Crystals of space group I-4m2 that contain tellurium: formation energy and mean nearest-neighbour distance

Below are formation energy and mean nearest-neighbour distance of 9 crystals of space group I-4m2 that contain tellurium. We calculated them with UPET at the PET-OMAD-S level. The mean atomic mass is not a calculated result. It follows from the formula.

<table>
<tr><th>crystal</th><th>formation energy (eV/atom)</th><th>mean atomic mass (u)</th><th>mean nearest-neighbour distance (Å)</th></tr>
<tr><td>Zn5TeSe4</td><td>−0.61</td><td>77</td><td>2.4663</td></tr>
<tr><td>Zn3Te2S</td><td>−0.50</td><td>81</td><td>2.4970</td></tr>
<tr><td>Zn5Te3Se2</td><td>−0.49</td><td>87</td><td>2.5317</td></tr>
<tr><td>ScGeSbTe4</td><td>−0.39</td><td>107</td><td>2.9267</td></tr>
<tr><td>Be2HgTe2Se</td><td>−0.33</td><td>92</td><td>2.4322</td></tr>
<tr><td>In2SnTe4</td><td>−0.18</td><td>123</td><td>2.9057</td></tr>
<tr><td>Hg5Te3Se2</td><td>−0.15</td><td>154</td><td>2.7342</td></tr>
<tr><td>SnBiSbTe4</td><td>−0.10</td><td>137</td><td>3.0469</td></tr>
<tr><td>SnSb2Te4</td><td>−0.07</td><td>125</td><td>3.0243</td></tr>
</table>

The mean nearest-neighbour distance tends to follow the formation energy. Higher values of one mostly come with higher values of the other. The tendency does not hold for Be2HgTe2Se compared with Zn3Te2S. Be2HgTe2Se has the higher formation energy, −0.33 eV/atom against −0.50 eV/atom. Its mean nearest-neighbour distance of 2.4322 Å is still smaller than the 2.4970 Å of Zn3Te2S. SnBiSbTe4 has the largest mean nearest-neighbour distance here (3.0469 Å). Be2HgTe2Se has the smallest (2.4322 Å).